The calculations used LDA as implemented in ABINIT 10.8.3. They were carried out for 8 crystals of four elements. The table gives the resulting band gaps. Before these calculations, all structures were relaxed with PBEsol. The mean atomic mass was taken from the formula. The calculations do not affect it.

| crystal | structure | band gap (eV) | mean atomic mass (u) |
|---|---|---|---|
| LiAuIr2O6 | R3 | 0.00 | 68.4 |
| TaVRuW | F-43m | 0.00 | 129.2 |
| Hf2TaSiC2 | P3m1 | 0.00 | 98.3 |
| Ti2NbCN2 | I4mm | 0.00 | 38.1 |
| ZnCdTeSe | P3m1 | 0.52 | 96.1 |
| SrCaSn2O6 | Fm-3m | 1.39 | 46.1 |
| ScAl4BN6 | P3m1 | 2.32 | 20.6 |
| Si3Ge2SnN8 | C2 | 2.34 | 32.9 |

Split the table into the 3 crystals that contain nitrogen and the others. The mean band gap is 1.55 eV in the first group. It is 0.38 eV in the second. Crystals with a higher mean atomic mass mostly have a smaller band gap. Compare ZnCdTeSe with Ti2NbCN2. ZnCdTeSe has the higher mean atomic mass of the two, 96.1 u against 38.1 u. Its band gap is still larger, 0.52 eV against 0.00 eV. This pair is an exception.